Listed here are 13 crystals of space group P-4m2 together with their minimum direct gaps, which were obtained from G0W0@LDA calculations in ABINIT. Prior to computing the properties, each structure was relaxed with r2SCAN. As for the mean atomic mass, it is fixed by the formula and does not depend on the calculations.

| crystal | minimum direct gap (eV) | mean atomic mass (u) |
|---|---|---|
| GaBN2 | 4.933 | 27.1 |
| YTaO4 | 4.349 | 55.6 |
| HfTiO4 | 4.045 | 48.4 |
| ScNbO4 | 3.362 | 33.6 |
| YNbO4 | 3.261 | 41.0 |
| YGaN2 | 2.616 | 46.7 |
| HfGeO4 | 2.544 | 52.5 |
| GaAlP2 | 2.416 | 39.7 |
| B2PN | 1.609 | 16.7 |
| GaBP2 | 1.567 | 35.6 |
| GaInP2 | 1.509 | 61.6 |
| Si3Ge | 1.094 | 39.2 |
| InAlSb2 | 0.872 | 96.3 |

Within this set, the minimum direct gap does not follow the mean atomic mass in any obvious way. On average, crystals that contain oxygen (5 of them) show a minimum direct gap of 3.512 eV, and the others one of 2.077 eV.